### A table of surface energy, mean nearest-neighbour distance and work function for films that contain carbon

We calculated the surface energy, mean nearest-neighbour distance and work function for 13 films that contain carbon and collected the results in the table below. The method was PBE, and the program was Quantum ESPRESSO.

```
crystal         crystal structure    film  surface energy (J/m²)  mean nearest-neighbour distance (Å)  work function (eV)
Zr6CN5(100)                  C2/m  14.7 Å                  2.448                                 2.25               2.619
Ti3CN2(001)                  Immm  18.2 Å                  2.586                                 2.10               2.963
Zr4CN3(11-20)                R-3m   6.5 Å                  2.763                                 2.17               3.088
Hf2Ta3C5(110)              I4/mmm   4.5 Å                  1.794                                 2.19               3.130
ZrTa2C3(010)                 Immm   9.1 Å                  1.467                                 2.18               3.369
Hf2TaC3(001)               I4/mmm  20.6 Å                  1.655                                 2.24               3.413
TiNb2C3(010)                 Immm   4.4 Å                  1.673                                 2.13               3.499
Zr2HfMoC4(010)                 Cm   4.9 Å                  3.015                                 2.13               3.608
TaNbC2(100)                  C2/m  22.4 Å                  1.500                                 2.19               3.655
Mo2C(001)                    Pbcn   7.8 Å                  3.199                                 2.07               3.696
Nb2CN(100)                   Imm2   4.5 Å                  2.702                                 2.10               3.927
HfTaC2(10-10)                R-3m   5.6 Å                  3.646                                 2.08               4.192
Nb2SiC(110)                P4/mmm   7.3 Å                  0.450                                 2.28               4.334
```

- Of all the crystals, HfTaC2(10-10) had the highest surface energy (3.646 J/m²), while Nb2SiC(110) had the lowest (0.450 J/m²).
- The surface energy and the mean nearest-neighbour distance tended to move in opposite directions. Crystals whose surface energy was higher mostly had a mean nearest-neighbour distance that was smaller.
- The trend did not hold for every pair. Zr6CN5(100) had the higher surface energy (2.448 J/m² against 1.467 J/m²), yet its mean nearest-neighbour distance (2.25 Å) was larger than that of ZrTa2C3(010) (2.18 Å).
- It was also useful to average by group. For the 4 crystals that contain niobium, the mean surface energy came to 1.581 J/m², compared with 2.508 J/m² for the remaining crystals.